The maximum gap near the Fermi level, maximum atomic spin moment, substitution energy and change in volume per atom of 7 point defects in crystals that contain indium appear in the table that follows. They come from calculations with PBE, carried out in the unnamed code.

```
crystal     crystal structure                                                             defect  max. gap near the Fermi level (eV)  max. spin moment of an atom (μB)  substitution energy (eV)  change in volume (%)
ScAlIn2N4               P-42m                                         Hg-doped, cell of 32 atoms                                0.82                               0.1                     5.915                 3.147
InGaZnO4                  R3m                                          N-doped, cell of 28 atoms                                0.80                               0.4                     4.890                 0.390
Al3GaIn2N6               P3m1                                          C-doped, cell of 36 atoms                                0.89                               0.3                     4.159                 0.988
AlInO3               P6_3/mmc                                         Mg-doped, cell of 30 atoms                                2.13                               0.1                     2.556                 2.059
Sc3InN4                  Pmm2  Mn-doped, +2% biaxial strain in the (001) plane, cell of 32 atoms                                0.60                               3.1                     3.793                -0.663
InBO3                    R-3c                                         Hg-doped, cell of 40 atoms                                1.62                               0.2                     9.448                 4.567
InHO2                  Pmn2_1                                          P-doped, cell of 32 atoms                                0.60                               0.2                     5.470                 7.255
```

As a general tendency, where the maximum atomic spin moment is larger, the change in volume per atom is smaller. Compare Hg-doped InBO3 with Mg-doped AlInO3. The maximum atomic spin moment of Hg-doped InBO3 is larger (0.2 μB against 0.1 μB), while its change in volume per atom is larger (4.567 % against 2.059 %). Splitting the table, the mean maximum atomic spin moment is 0.2 μB for the 4 crystals that contain oxygen and 1.2 μB for the remaining ones.

Each defect is neutral, and its energy is given for atoms exchanged with the pure elements.